The following values of effective hole mass, effective electron mass and minimum direct gap were calculated for 7 crystals of four elements with PBEsol, using SIESTA 5.4.2.

| crystal | structure | hole mass (mₑ) | electron mass (mₑ) | minimum direct gap (eV) |
|---|---|---|---|---|
| Ga8SbAs6P | Pmm2 | 0.1 | 0.03 | 0.4 |
| Zn4CdSe4S | Imm2 | 0.2 | 0.10 | 1.3 |
| Mg2Zn3Te3Se2 | R3m | 0.3 | 0.12 | 0.8 |
| Mg3Zn3Se2S4 | P3m1 | 0.4 | 0.17 | 1.8 |
| ZnPbTeSe | R3m | 0.4 | 0.40 | 1.1 |
| NaTlH2O2 | Pm | 0.8 | 0.58 | 2.3 |
| Mg2CdSnO4 | Imm2 | 0.4 | 0.61 | 1.7 |

Of the crystals listed, NaTlH2O2 has the largest minimum direct gap (2.3 eV) and Ga8SbAs6P the smallest minimum direct gap (0.4 eV). The effective hole mass and the minimum direct gap generally rise together across the table. The tendency does not hold for Mg2Zn3Te3Se2 and Zn4CdSe4S. The effective hole mass of Mg2Zn3Te3Se2 is larger, 0.3 mₑ against 0.2 mₑ, but its minimum direct gap, 0.8 eV, is smaller than that of Zn4CdSe4S, 1.3 eV.